The table covers 7 films with (110) faces. Its columns give the band gap, electron affinity and ionisation energy, computed with rSCAN in VASP. Before these calculations, each crystal structure had been relaxed with r2SCAN.

| crystal | crystal structure | film | band gap (eV) | electron affinity (eV) | ionisation energy (eV) |
|---|---|---|---|---|---|
| MgSe(110) | zinc blende | 12.6 Å | 3.302 | 3.2 | 6.55 |
| BeSe(110) | zinc blende | 9.2 Å | 2.714 | 3.6 | 6.31 |
| KCl(110) | rock salt | 13.3 Å | 5.093 | 1.0 | 6.13 |
| CdO(110) | zinc blende | 10.8 Å | 0.657 | 5.3 | 5.93 |
| Si(110) | Ia-3 | 7.0 Å, H-capped | 1.348 | 3.6 | 4.90 |
| Al4CO4(110) | Cmc2_1 | 9.6 Å | 0.282 | 3.9 | 4.21 |
| SrCaPCl(110) | P4/mmm | 9.1 Å | 1.147 | 2.4 | 3.58 |

Compare the band gap with the electron affinity. In most cases the crystal whose band gap is larger has the smaller electron affinity. Compare BeSe(110) and SrCaPCl(110). BeSe(110) has the larger band gap, 2.714 eV against 1.147 eV. But its electron affinity, 3.6 eV, is larger than the 2.4 eV of SrCaPCl(110). Of all the crystals here, CdO(110) has the largest electron affinity: 5.3 eV. At the other end sits KCl(110), with 1.0 eV.